The table lists work function, mean nearest-neighbour distance and surface energy for 7 films with (10-10) faces. All values were calculated with PBEsol in VASP.

<table>
<tr><th>crystal</th><th>crystal structure</th><th>film</th><th>work function (eV)</th><th>mean nearest-neighbour distance (Å)</th><th>surface energy (J/m²)</th></tr>
<tr><td>NiSe(10-10)</td><td>NiAs type</td><td>12.7 Å</td><td>5.1</td><td>2.43</td><td>0.7</td></tr>
<tr><td>NbN(10-10)</td><td>NiAs type</td><td>5.0 Å</td><td>4.3</td><td>2.12</td><td>2.3</td></tr>
<tr><td>WB2(10-10)</td><td>P6_3/mmc</td><td>10.1 Å</td><td>4.5</td><td>1.90</td><td>3.5</td></tr>
<tr><td>HfAl2(10-10)</td><td>P6_3/mmc</td><td>4.5 Å</td><td>3.9</td><td>2.69</td><td>1.8</td></tr>
<tr><td>HfMoP(10-10)</td><td>P-62m</td><td>5.9 Å</td><td>4.1</td><td>2.53</td><td>2.5</td></tr>
<tr><td>ZrHfN2(10-10)</td><td>R-3m</td><td>4.6 Å</td><td>3.9</td><td>2.07</td><td>2.9</td></tr>
<tr><td>Pd(10-10)</td><td>hcp</td><td>9.4 Å</td><td>5.3</td><td>2.65</td><td>1.6</td></tr>
</table>

Surface energy and mean nearest-neighbour distance tend to move in opposite directions. Where the surface energy is higher, the mean nearest-neighbour distance is mostly smaller. Compare HfAl2(10-10) with NiSe(10-10). HfAl2(10-10) has the higher surface energy (1.8 J/m² against 0.7 J/m²), but its mean nearest-neighbour distance is larger (2.69 Å against 2.43 Å). The surface energy of WB2(10-10) is 3.5 J/m², the highest here. The surface energy of NiSe(10-10) is 0.7 J/m², the lowest here.